Computed density of states near the Fermi level, density, Young's modulus and Poisson's ratio of crystals of space group Amm2

The table below lists density of states near the Fermi level, density, Young's modulus and Poisson's ratio for 15 crystals of space group Amm2. All values were calculated with PBEsol in VASP. Some of these crystals exist only on paper. Calculations like these do not show which ones can be made.

```
crystal,DOS within 0.2 eV of the Fermi level (states/eV per atom),density (g/cm³),Young's modulus (GPa),Poisson's ratio
IrWO5,0.247,8.290,239.09,0.3228
TiAl4Mo,0.651,4.594,152.79,0.3083
TiNbSi4,0.416,4.909,251.32,0.2289
TaNb2CN2,0.439,10.389,512.38,0.2395
Si7C,0.110,2.502,154.96,0.2472
La2SiGe,0.879,6.200,102.07,0.2567
RuWO5,0.245,6.761,242.12,0.3153
Ta2Co5Ir,0.882,14.489,359.83,0.2911
K2TaBiO6,0.268,6.832,191.04,0.2151
TiNb2CN2,0.683,7.204,424.89,0.2585
Nb2VCN2,0.492,7.586,491.07,0.2425
La2InSi,1.008,6.202,72.99,0.2948
ZrTi3N2,0.497,5.609,295.86,0.2621
CoNiB2,0.513,7.501,362.84,0.3006
TiTaAl4,0.418,5.947,211.53,0.2286
```

Knowing the Poisson's ratio of a crystal in this table does not help predict its density of states near the Fermi level. The Poisson's ratio ranges from 0.2151 for K2TaBiO6 to 0.3228 for IrWO5.